**Shear modulus, minimum optical phonon frequency and elastic constant C44 of crystals that contain titanium**

The table below lists the shear modulus, minimum optical phonon frequency and elastic constant C44 of 11 crystals that contain titanium, as calculated with PBEsol in the unnamed plane-wave code.

```
crystal    structure  shear modulus (GPa)  min. optical phonon at Γ (cm⁻¹)  C44 (GPa)
Ti3Mo5         Im-3m                27.68                              165      14.79
TiTaV2Ge2       P4mm                47.76                               95      68.92
TiSiC2           R3m                64.03                              164      23.70
Ti4Al3        P6_3/m                67.41                              151      67.75
Sr2TiNbO6       I4/m                70.98                               22      36.88
Ti2MoGe2      P4/mbm                90.95                              101     119.19
TiSiO4         I-4m2                94.51                              247      87.40
Hf2TiVN4      I4/mmm               168.57                              131     130.61
ZrTiC2         P-3m1               170.22                              112     181.85
Ti2NbN3       I4/mmm               185.33                              167     144.77
Ti3NbN4        Pm-3m               204.86                              198     156.47
```

Within this set, the highest elastic constant C44 belongs to ZrTiC2 (181.85 GPa), while the lowest elastic constant C44 is found for Ti3Mo5 (14.79 GPa). The table shows a broad tendency for the shear modulus to follow the elastic constant C44: where the elastic constant C44 is higher, the shear modulus is usually higher too. TiTaV2Ge2 departs from this trend. Its elastic constant C44 is higher than that of Sr2TiNbO6 (68.92 GPa against 36.88 GPa), yet its shear modulus is lower (47.76 GPa against 70.98 GPa).

Calculations of this kind do not establish whether all of these crystals can be made, and some of them exist only on paper.